The table below lists the heat capacity at 300 K and volume per atom of 20 crystals of space group Pm-3m, all calculated with PET-OMAD-S in UPET.

| crystal | isobaric heat capacity at 300 K (J/(K·mol of atoms)) | volume per atom (Å³) |
|---|---|---|
| Rb4IBr3 | 26.9 | 42.4 |
| Rb3KBr4 | 26.4 | 39.0 |
| Rb4Br3Cl | 26.4 | 38.9 |
| Ba4TeSe3 | 25.1 | 37.1 |
| K8Se3S | 25.4 | 35.7 |
| Ba4SeS3 | 24.7 | 32.8 |
| Ba3SrS4 | 24.5 | 30.7 |
| Ba3SrCl8 | 25.0 | 30.7 |
| La4As3P | 24.4 | 28.5 |
| SrCa3Se4 | 24.5 | 26.5 |
| La4PS3 | 24.2 | 25.1 |
| Y3AlC | 23.0 | 22.6 |
| Ca3MgS4 | 24.0 | 21.2 |
| Mg8Si3Ge | 23.1 | 21.2 |
| Ba3SrF8 | 24.0 | 18.5 |
| Li8TeS3 | 22.3 | 16.8 |
| Ni3IrSi8 | 21.7 | 13.6 |
| Lu3TiH8 | 10.9 | 9.2 |
| Ti3AlN4 | 18.0 | 9.2 |
| TiAl3N4 | 17.0 | 8.6 |

In this set, no crystal has a volume per atom above that of Rb4IBr3 (42.4 Å³), and none has one below that of TiAl3N4 (8.6 Å³). If we order the crystals by heat capacity at 300 K, the volume per atom mostly increases along the list as well. A case that runs against it is Ba3SrF8, whose heat capacity at 300 K of 24.0 J/(K·mol of atoms) exceeds the 23.0 J/(K·mol of atoms) of Y3AlC, while its volume per atom of 18.5 Å³ is smaller than the value for Y3AlC, 22.6 Å³. If we separate the 3 crystals that contain titanium from the rest, the mean volume per atom is 9.0 Å³ for the first group and 28.3 Å³ for the second.